Mean nearest-neighbour distance and density: results for crystals that contain molybdenum

The table below lists mean nearest-neighbour distance and density for 13 crystals that contain molybdenum, calculated with PBE+D3(BJ) in VASP.

| crystal | mean nearest-neighbour distance (Å) | density (g/cm³) |
|---|---|---|
| Ta2WMoSe8 (Pmm2) | 2.554 | 8.6 |
| MoAs2 (I4/mmm) | 2.733 | 8.7 |
| WMo3Te5Se3 (Pm) | 2.651 | 8.2 |
| TaMoN2Cl2 (P-6m2) | 2.289 | 7.4 |
| ReW2MoTe8 (Pm) | 2.721 | 9.4 |
| NbMoSe2S2 (Cm) | 2.458 | 6.0 |
| CdMoTeO6 (P-42_1m) | 1.877 | 5.6 |
| ReW2MoSe8 (Pm) | 2.531 | 8.8 |
| TaWMo2Se8 (Cm) | 2.542 | 8.2 |
| WMo3S8 (P-6m2) | 2.401 | 5.8 |
| ReMoTeSeS2 (Pm) | 2.461 | 8.0 |
| W3MoSe4S4 (Pmm2) | 2.469 | 8.1 |
| TaVWMoO11 (R3m) | 1.788 | 5.1 |

Of all entries, MoAs2 shows the largest mean nearest-neighbour distance and TaVWMoO11 the smallest: 2.733 Å against 1.788 Å. The table shows a tendency for mean nearest-neighbour distance to be larger where density is higher. An exception: ReW2MoSe8 has a density of 8.8 g/cm³ against 8.2 g/cm³ for WMo3Te5Se3, so the higher value, but a mean nearest-neighbour distance of 2.531 Å against 2.651 Å, which is smaller. Some of these crystals exist only on paper. Calculations of this kind cannot show whether all of them can be made.